For 6 crystals that contain titanium I have put together the maximum zone-centre phonon frequencies without LO shift below. None of these numbers are measured. They come from MACE-MPA-0 calculations run in MACE. Only the mean atomic mass is not a calculated value here. It is taken from the formula of each crystal.

| crystal | mean atomic mass (u) | max. phonon at Γ, no LO shift (cm⁻¹) |
|---|---|---|
| TiTaSi (Pnma) | 86 | 400.8 |
| TiTaCN (P4/mmm) | 64 | 475.5 |
| HfTiNi2Si4 (Pm) | 57 | 330.8 |
| TiFe2SnH2 (Amm2) | 47 | 1517.8 |
| TiCu2SnO6 (R3) | 39 | 617.6 |
| TiSi3C4 (P-4m2) | 23 | 727.0 |

- Of the crystals in the table, TiFe2SnH2 has the highest maximum zone-centre phonon frequency without LO shift (1517.8 cm⁻¹) and HfTiNi2Si4 the lowest maximum zone-centre phonon frequency without LO shift (330.8 cm⁻¹).
- The maximum zone-centre phonon frequency without LO shift and the mean atomic mass mostly move in opposite directions here, with a higher maximum zone-centre phonon frequency without LO shift usually meaning a lower mean atomic mass.
- An example that does not fit is TiTaSi, whose maximum zone-centre phonon frequency without LO shift of 400.8 cm⁻¹ is higher than the 330.8 cm⁻¹ of HfTiNi2Si4, while its mean atomic mass, at 86 u, is higher than the 57 u of HfTiNi2Si4.
- Averaged over the 3 crystals that contain silicon, the maximum zone-centre phonon frequency without LO shift is 486.2 cm⁻¹. For the remaining crystals the mean is 870.3 cm⁻¹.

Calculations of this sort don't establish that each crystal can be made, and some of them exist only on paper.